# Computed values for crystals of space group P3m1 that contain nitrogen: lattice parameter a and density

Below, the lattice parameter a and density of 17 crystals of space group P3m1 that contain nitrogen are shown. These values were obtained from r2SCAN+rVV10 calculations in VASP. The column of mean atomic mass comes from the formula, not from the calculations.

| crystal | mean atomic mass (u) | a (Å) | density (g/cm³) |
|---|---|---|---|
| HgSiBiN | 113 | 3.979 | 8.22 |
| HgSiSbN | 91 | 3.900 | 7.07 |
| Al2GaAs2N | 48 | 3.701 | 4.35 |
| HgSiAsN | 79 | 3.698 | 7.11 |
| Ga3P2N | 48 | 3.639 | 4.62 |
| HgSiPN | 68 | 3.586 | 6.64 |
| Al3In3PN5 | 44 | 3.432 | 5.08 |
| Al2In4Sb3N3 | 77 | 3.292 | 6.20 |
| Ga2In2SbN3 | 67 | 3.267 | 6.51 |
| ScAlInN3 | 38 | 3.124 | 5.89 |
| ZrHfTi2Nb2N6 | 53 | 3.114 | 8.19 |
| Ga2InBN4 | 40 | 3.082 | 6.46 |
| Al3B3P2N4 | 19 | 2.901 | 3.03 |
| Al2GaB3N6 | 20 | 2.797 | 4.06 |
| InBAsN | 54 | 2.697 | 5.52 |
| InBPN | 43 | 2.682 | 4.78 |
| Al2B4PN5 | 17 | 2.654 | 2.95 |

A tendency is seen between lattice parameter a and mean atomic mass. Where the lattice parameter a is larger, the mean atomic mass is mostly higher too. One exception is Al2GaAs2N compared with Al2In4Sb3N3: Al2GaAs2N has the larger lattice parameter a of the two (3.701 Å against 3.292 Å), yet its mean atomic mass is lower (48 u against 77 u).

ScAlInN3 and InBAsN also go against the tendency. ScAlInN3 has the larger lattice parameter a (3.124 Å against 2.697 Å). Yet its mean atomic mass is lower than that of InBAsN: 38 u against 54 u. A mean lattice parameter a of 2.802 Å is obtained for the 6 crystals that contain boron. The remaining crystals give 3.521 Å.